Each of the 12 crystals that contain tin in the table has been treated with PBEsol in VASP 6.6.1, and the elastic constant C11, electronic permittivity, shear modulus and minimum optical phonon frequency given there are the results of these calculations.

```json
[
  {"crystal": "GeSnO3", "structure": "cubic perovskite", "C11 (GPa)": 316.5, "electronic relative permittivity": 7.41, "shear modulus (GPa)": 76.82, "min. optical phonon at Γ (cm⁻¹)": -240},
  {"crystal": "Sr2ZrSnO6", "structure": "Fm-3m", "C11 (GPa)": 319.5, "electronic relative permittivity": 4.31, "shear modulus (GPa)": 91.82, "min. optical phonon at Γ (cm⁻¹)": -169},
  {"crystal": "SrTi2SnO6", "structure": "Fm-3m", "C11 (GPa)": 331.8, "electronic relative permittivity": 7.94, "shear modulus (GPa)": 104.06, "min. optical phonon at Γ (cm⁻¹)": -153},
  {"crystal": "Ba2SnS3", "structure": "P-3m1", "C11 (GPa)": 81.8, "electronic relative permittivity": 7.10, "shear modulus (GPa)": 25.36, "min. optical phonon at Γ (cm⁻¹)": 19},
  {"crystal": "Cs2SnCl6", "structure": "Fm-3m", "C11 (GPa)": 17.3, "electronic relative permittivity": 2.98, "shear modulus (GPa)": 6.15, "min. optical phonon at Γ (cm⁻¹)": 46},
  {"crystal": "Hf2SiSnO8", "structure": "I-4m2", "C11 (GPa)": 329.0, "electronic relative permittivity": 4.34, "shear modulus (GPa)": 68.60, "min. optical phonon at Γ (cm⁻¹)": 48},
  {"crystal": "Na2WSnO6", "structure": "R-3", "C11 (GPa)": 259.1, "electronic relative permittivity": 4.78, "shear modulus (GPa)": 57.98, "min. optical phonon at Γ (cm⁻¹)": 71},
  {"crystal": "Zr3Sn3N8", "structure": "R-3m", "C11 (GPa)": 310.0, "electronic relative permittivity": 8.40, "shear modulus (GPa)": 75.49, "min. optical phonon at Γ (cm⁻¹)": 85},
  {"crystal": "ZnSnBi2O6", "structure": "R3", "C11 (GPa)": 195.1, "electronic relative permittivity": 6.09, "shear modulus (GPa)": 31.47, "min. optical phonon at Γ (cm⁻¹)": 86},
  {"crystal": "Si5SnN8", "structure": "I-4", "C11 (GPa)": 335.3, "electronic relative permittivity": 5.07, "shear modulus (GPa)": 114.99, "min. optical phonon at Γ (cm⁻¹)": 146},
  {"crystal": "Si2SnC3", "structure": "I-4m2", "C11 (GPa)": 411.0, "electronic relative permittivity": 7.98, "shear modulus (GPa)": 138.35, "min. optical phonon at Γ (cm⁻¹)": 182},
  {"crystal": "LiSnBO4", "structure": "I-4", "C11 (GPa)": 147.8, "electronic relative permittivity": 3.44, "shear modulus (GPa)": 40.55, "min. optical phonon at Γ (cm⁻¹)": 191}
]
```

The shear modulus ranges from 6.15 GPa for Cs2SnCl6 to 138.35 GPa for Si2SnC3. The table shows a general tendency for the elastic constant C11 to rise with the shear modulus, even if individual crystals depart from it. Counter to this trend, the shear modulus of GeSnO3 (76.82 GPa) is higher than that of Hf2SiSnO8 (68.60 GPa), and yet the elastic constant C11 of GeSnO3 (316.5 GPa) is lower than that of Hf2SiSnO8 (329.0 GPa). Splitting the table, one finds a mean shear modulus of 107.31 GPa among the 3 crystals that contain silicon and of 56.63 GPa among the others. A word on reading the phonon table is in order. Any frequency listed with a negative sign is in fact imaginary, and its presence means that the structure, as given, is not stable.